**Computed volume per atom and effective hole mass for a set of crystals that contain phosphorus**

This table shows the volume per atom and effective hole mass of 11 crystals that contain phosphorus. None of the values is measured: all were calculated in VASP 6.6.1 with PBE+D3(BJ).

```
crystal               volume per atom (Å³)  hole mass (mₑ)
Al2GaIn3As3P3 (P31m)                  24.1            0.16
Al4Ga2Sb3P3 (Pm)                      24.3            0.20
GaAsP2 (Cm)                           19.0            0.27
SnPbP2 (P3m1)                         30.2            0.40
Al2B4P3N3 (Amm2)                      13.3            0.55
CaMgPBr (R3m)                         23.7            0.57
ZnCdAsPS6 (P1)                        21.0            0.86
LuNbP2I2 (Pm)                         26.3            0.96
Pd3P2S8 (P-3m1)                       22.3            1.23
ScAgP2S6 (P-31c)                      20.5            1.62
As4P3Cl3 (Pc)                         23.8            1.63
```

No clear connection between the effective hole mass and the volume per atom can be seen among the crystals listed. The volume per atom ranges from 13.3 Å³ for Al2B4P3N3 to 30.2 Å³ for SnPbP2.